Calculated net spin moment per atom and density of states near the Fermi level of crystals of three elements

For this exercise we took 14 crystals of three elements and calculated their net spin moment per atom and density of states near the Fermi level with r2SCAN+rVV10, using VASP. The results are in the table. We did not relax the structures in this step. They had already been relaxed with PBEsol. The mean atomic mass depended only on the formula, so it was not part of the calculated results.

```
crystal   structure  net moment per atom (μB)  DOS within 0.2 eV of the Fermi level (states/eV per atom)  mean atomic mass (u)
CeCoSi       P4/nmm                      0.42                                                        1.0                    76
MgCuO2         P3m1                      0.24                                                        0.4                    30
CrBe2Co     Heusler                      0.86                                                        0.6                    32
Sc3FeC4        Immm                      0.11                                                        0.3                    30
ZnFeTe2         R3m                      0.97                                                        0.4                    94
MnWB2          Amm2                      0.59                                                        0.3                    65
Co2NiPt      I4/mmm                      1.24                                                        0.7                    93
Zn2CrAu      P4/mmm                      0.93                                                        0.3                    95
TiIn3O6          R3                      0.07                                                        0.3                    49
Co4NiGe       P-6m2                      1.13                                                        0.9                    61
FePdB2         Imma                      0.27                                                        0.4                    46
GdRu2Ge2     I4/mmm                      1.44                                                        0.5                   101
CoNiSi2        Pmm2                      0.12                                                        0.2                    43
Co4GeSn       P-6m2                      0.62                                                        1.0                    71
```

When we sorted the crystals by mean atomic mass, the net spin moment per atom mostly rose along with it: where the mean atomic mass was higher, the net spin moment per atom was usually larger too. The trend did not hold for every pair. CeCoSi had the higher mean atomic mass (76 u against 32 u), yet its net spin moment per atom (0.42 μB) was smaller than that of CrBe2Co (0.86 μB). The mean net spin moment per atom was 1.06 μB for the 3 crystals that contain germanium and 0.53 μB for all the others. Of all the crystals, GdRu2Ge2 had the largest net spin moment per atom (1.44 μB), while TiIn3O6 had the smallest (0.07 μB).